The table below lists the elastic constant C11, elastic constant C33, density and minimum optical phonon frequency of 14 crystals of space group R3m that contain tin, all calculated with SevenNet-l3i5 in SevenNet 0.13.0.

```
crystal,C11 (GPa),C33 (GPa),density (g/cm³),min. optical phonon at Γ (cm⁻¹)
SnPb3,25.06,41.99,7.2,16.4
MgSnBi2,27.32,28.58,5.9,21.8
CdSnSb2,43.73,49.07,5.4,22.9
SnPbTeS,48.83,53.88,6.8,18.0
Si3Sn7,64.88,74.18,4.9,23.7
MgSnAs2,66.37,64.30,4.3,50.6
HgSiSnO,66.50,88.57,6.3,30.2
SiGeSn2,73.28,101.20,5.0,59.0
Li2Sn2C3,135.92,168.85,4.8,77.6
GeSn2C,136.29,40.75,6.5,34.2
AgPd2Sn,173.80,136.39,10.5,38.7
Co3Ag3Sn2,197.39,180.44,9.6,45.2
MgZn3SnO6,210.85,144.16,5.3,59.9
Si4SnC5,376.44,416.16,4.2,96.5
```

No crystal in the table exceeds Si4SnC5 in elastic constant C33, which reaches 416.16 GPa there, and none falls below MgSnBi2, at 28.58 GPa. There is a tendency here: where the elastic constant C33 is higher, the minimum optical phonon frequency is mostly higher as well. The tendency does not always hold. For SnPbTeS the elastic constant C33 is 53.88 GPa, for GeSn2C it is 40.75 GPa. The minimum optical phonon frequency of SnPbTeS is 18.0 cm⁻¹, which is lower than the 34.2 cm⁻¹ of GeSn2C. Likewise, when we compare SnPb3 with MgSnBi2, SnPb3 has the higher elastic constant C33 of the two, at 41.99 GPa versus 28.58 GPa, whereas its minimum optical phonon frequency, 16.4 cm⁻¹, is lower than that of MgSnBi2, which is 21.8 cm⁻¹. Averaged over the 3 crystals that contain carbon, the elastic constant C33 comes to 208.59 GPa. For the remaining crystals the mean is 87.52 GPa.